Lattice parameter a and band gap across crystals of space group R-3 that contain nitrogen

The table below lists the lattice parameter a and band gap of 9 crystals of space group R-3 that contain nitrogen. All values were calculated with r2SCAN in VASP 6.6.1.

```
crystal,a (Å),band gap (eV)
TaV6N7,7.852,0.000
ZrV6N7,7.891,0.000
V6WN7,7.771,0.000
TaNb6N7,8.327,0.000
Zr3CN,5.699,0.000
NaAuC2N2,6.496,1.784
KAuC2N2,7.209,2.902
RbSn2N3O12,7.745,3.265
CsAuC2N2,8.081,3.749
```

Knowing the band gap of a crystal in this table says little about its lattice parameter a. The lattice parameter a ranges from 5.699 Å for Zr3CN to 8.327 Å for TaNb6N7. The 4 crystals that contain carbon have a mean lattice parameter a of 6.871 Å. For the others, the mean is 7.917 Å. Whether each of these crystals can actually be made is not shown by such calculations. Some are known only on paper.